# Distance to the site's neighbours and change in volume per atom for lead-doped crystals that contain silicon

This table gives the distance to the site's neighbours and change in volume per atom of 11 lead-doped crystals that contain silicon. The values come from PET-OMat-S calculations run in UPET.

| crystal | crystal structure | defect | mean distance to neighbours (Å) | change in volume (%) |
|---|---|---|---|---|
| HfSiS | P4/nmm | Pb-doped, −1% biaxial strain in the (001) plane, cell of 24 atoms | 2.8811 | 3.6 |
| In2Si2O7 | C2/m | Pb-doped, cell of 33 atoms | 2.4000 | 2.2 |
| Si2GeSn | Pm | Pb-doped, +1.5% biaxial strain in the (010) plane, cell of 32 atoms | 2.6796 | 0.3 |
| SrAl2Si2 | P-3m1 | Pb-doped, cell of 30 atoms | 2.7559 | 2.5 |
| Co3PdSi3Ge | R3 | Pb-doped, cell of 32 atoms | 2.7883 | 3.1 |
| La2CuAgSi2 | P-6m2 | Pb-doped, cell of 24 atoms | 2.6450 | 1.7 |
| MgSi | P-1 | Pb-doped, cell of 36 atoms | 3.0225 | 2.1 |
| SiGe | P-3m1 | Pb-doped, cell of 32 atoms | 2.6018 | 2.1 |
| Si | Cmcm | Pb-doped, cell of 60 atoms | 2.6062 | 1.5 |
| FeCo2Si | Heusler | Pb-doped, cell of 32 atoms | 2.6022 | 3.5 |
| Si6GeC5 | P31m | Pb-doped, cell of 36 atoms | 2.2835 | 3.0 |

No clear link between the distance to the site's neighbours and the change in volume per atom appears in these data.